## Electron affinity, band gap and ionisation energy of films that contain rubidium

This table holds the electron affinity, band gap and ionisation energy that I calculated for 8 films that contain rubidium. The calculations were done with HSE06@PBE in GPAW 26.7.0. Before these calculations, I had relaxed the crystal structures with LDA.

\begin{tabular}{lrrrrr}
\hline
crystal & crystal structure & film & electron affinity (eV) & band gap (eV) & ionisation energy (eV) \\
\hline
RbF(001) & rock salt & 5.5 Å & 0.681 & 6.651 & 7.333 \\
RbGaClF3(100) & – & 7 Å, Cl at the surface & 2.393 & 6.826 & 9.219 \\
RbGaHF3(100) & – & 7 Å, H at the surface & 0.811 & 7.699 & 8.510 \\
RbLiO(11-20) & P6\_3/mmc & 5.1 Å & 1.318 & 2.551 & 3.870 \\
RbGaF4(100) & I-4m2 & 7.4 Å & 3.052 & 7.445 & 10.497 \\
RbBr(110) & CsCl type & 11.2 Å & 1.121 & 4.927 & 6.048 \\
RbGaBrF3(100) & – & 7 Å, Br at the surface & 2.330 & 5.492 & 7.822 \\
RbKNa2H4(110) & – & 10 Å, Rb at the surface & 0.601 & 3.230 & 3.831 \\
\hline
\end{tabular}

Sorting by band gap shows a tendency: the crystals with a larger band gap mostly have a higher ionisation energy. RbF(001) and RbGaBrF3(100) are an exception. RbF(001) has the larger band gap (6.651 eV against 5.492 eV). Yet its ionisation energy is lower, at 7.333 eV against 7.822 eV.